The table lists density of states near the Fermi level and maximum shift of a host atom for 17 point defects in crystals that contain titanium. All values were calculated with PBEsol in VASP.

| crystal | crystal structure | defect | DOS within 0.4 eV of the Fermi level (states/eV per atom) | max. shift of a host atom (Å) |
|---|---|---|---|---|
| TiTaAl6 | P4/mmm | Al vacancy (next to 8 Al and 4 Ti), cell of 31 atoms | 0.42 | 0.037 |
| TiAl4Cu | Cmmm | Ti-on-Al antisite (site 5 of 5), cell of 24 atoms | 0.51 | 0.166 |
| ZrTiH4 | C2/m | O interstitial, cell of 25 atoms | 0.35 | 2.244 |
| TiNiSi4 | R-3m | Ti-on-Si antisite (7-fold site), cell of 24 atoms | 0.53 | 0.377 |
| ZrTiInC | P-6m2 | N interstitial, cell of 33 atoms | 0.39 | 0.415 |
| HfTi2N3 | P-3m1 | N vacancy (next to 6 Ti), cell of 23 atoms | 0.41 | 0.075 |
| Ti2AlC | P6_3/mmc | Ti vacancy, cell of 31 atoms | 0.54 | 0.073 |
| Ti2TaNbB8 | Pmmm | B vacancy (site 2 of 2), cell of 23 atoms | 0.17 | 0.040 |
| TiP | P6_3/mmc | H interstitial, cell of 33 atoms | 0.39 | 0.166 |
| HfTi2Nb2N5 | C2/m | Hf-on-Nb antisite, cell of 30 atoms | 0.39 | 0.097 |
| SrTiCuH6 | F-43m | Cu vacancy, cell of 35 atoms | 0.59 | 0.150 |
| Hf2Ti6CN7 | I4/mmm | N vacancy (site 2 of 3), cell of 31 atoms | 0.38 | 0.070 |
| HfTiSi4 | Amm2 | Hf vacancy, cell of 29 atoms | 0.26 | 0.239 |
| TiCrC2 | R-3m | N interstitial, cell of 29 atoms | 0.51 | 0.483 |
| TiTaSi4 | F222 | Ti-on-Si antisite (10-fold site), cell of 36 atoms | 0.33 | 0.098 |
| TiOs | CsCl type | Os vacancy, cell of 31 atoms | 0.30 | 0.066 |
| Ti4CN3 | Cmmm | N vacancy (site 2 of 2), cell of 31 atoms | 0.35 | 0.078 |

2.244 Å for the O interstitial in ZrTiH4 is the largest maximum shift of a host atom listed. The smallest is 0.037 Å, for the Al vacancy in TiTaAl6. Across these crystals, density of states near the Fermi level does not follow maximum shift of a host atom in any clear way.